# Single layers: calculated work function and density of states near the Fermi level

Here you find 7 single layers with their work function and density of states near the Fermi level, each calculated with PBE in GPAW 26.7.0. All calculations use geometries relaxed beforehand with PBE+D3(BJ).

```
crystal   work function (eV)  DOS within 0.2 eV of the Fermi level (states/eV per atom)
ReMo3S8                 4.31                                                       0.42
VSe2                    4.88                                                       0.58
HfNbSe4                 5.00                                                       0.43
MoSO                    5.14                                                       0.52
TiSe2                   5.32                                                       0.30
TaSnSeS3                5.38                                                       0.39
TiSnSe3S                5.68                                                       0.21
```

In general, a larger work function goes with a lower density of states near the Fermi level in this table. MoSO does not fit this tendency: its work function is larger than that of ReMo3S8 (5.14 eV against 4.31 eV), yet its density of states near the Fermi level is higher, 0.52 states/eV per atom against 0.42 states/eV per atom. VSe2 has the highest density of states near the Fermi level in the table, 0.58 states/eV per atom, and TiSnSe3S has the lowest, 0.21 states/eV per atom.